Calculated effective hole mass, minimum direct gap and effective electron mass of crystals of three elements

The table covers 7 crystals of three elements. Each row gives effective hole mass, minimum direct gap and effective electron mass as calculated with SCAN+rVV10, using VASP. The geometries are those relaxed with r2SCAN, a separate step with another method.

| crystal | hole mass (mₑ) | minimum direct gap (eV) | electron mass (mₑ) |
|---|---|---|---|
| ScIn3C3 (P6_3/mmc) | 0.2 | 0.5 | 0.1 |
| YCuTe2 (I-42d) | 1.9 | 1.4 | 1.3 |
| TiRhAs (half-Heusler) | 0.5 | 1.7 | 0.6 |
| ScGa3C3 (P6_3/mmc) | 0.4 | 1.8 | 0.5 |
| SnSiO4 (P312) | 1.6 | 2.5 | 0.6 |
| ZrIn2F6 (C2/m) | 1.0 | 3.4 | 2.2 |
| Mg4ZnO5 (I4/mmm) | 0.8 | 4.4 | 0.4 |

ScIn3C3 has the smallest effective electron mass, 0.1 mₑ, and ZrIn2F6 the largest, 2.2 mₑ. As a rule, though not a strict one, a crystal with a larger effective electron mass also has a larger effective hole mass. TiRhAs and Mg4ZnO5 go against this: TiRhAs has the larger effective electron mass (0.6 mₑ against 0.4 mₑ), yet its effective hole mass is smaller, 0.5 mₑ against 0.8 mₑ.